**Table of band gap, bulk modulus, shear modulus and mean nearest-neighbour distance for crystals of three elements**

The following band gap, bulk modulus, shear modulus and mean nearest-neighbour distance of 6 crystals of three elements were calculated with Quantum ESPRESSO 7.5 at the PBE+D3 level.

| crystal | band gap (eV) | bulk modulus (GPa) | shear modulus (GPa) | mean nearest-neighbour distance (Å) |
|---|---|---|---|---|
| Al4P3N (P-43m) | 0.567 | 102.9 | 57.08 | 2.126 |
| Ge2CO2 (I-4m2) | 1.450 | 62.1 | 48.53 | 1.848 |
| BaLiCl3 (cubic perovskite) | 4.317 | 34.4 | 20.42 | 2.638 |
| BaLiF3 (cubic perovskite) | 6.681 | 70.7 | 43.08 | 2.175 |
| BaLiH3 (cubic perovskite) | 2.358 | 38.8 | 40.78 | 2.148 |
| B4P3N (P-43m) | 0.592 | 190.7 | 186.25 | 1.788 |

B4P3N has the highest bulk modulus in the table (190.7 GPa), and BaLiCl3 has the lowest bulk modulus (34.4 GPa). Crystals with a higher shear modulus mostly have a higher bulk modulus as well, though not without exception.

Ge2CO2 and BaLiF3 go against this tendency: Ge2CO2 has the higher shear modulus (48.53 GPa against 43.08 GPa), yet its bulk modulus is lower (62.1 GPa against 70.7 GPa). Averaged over the 3 crystals that contain lithium, the bulk modulus is 48.0 GPa, compared with 118.6 GPa for the rest.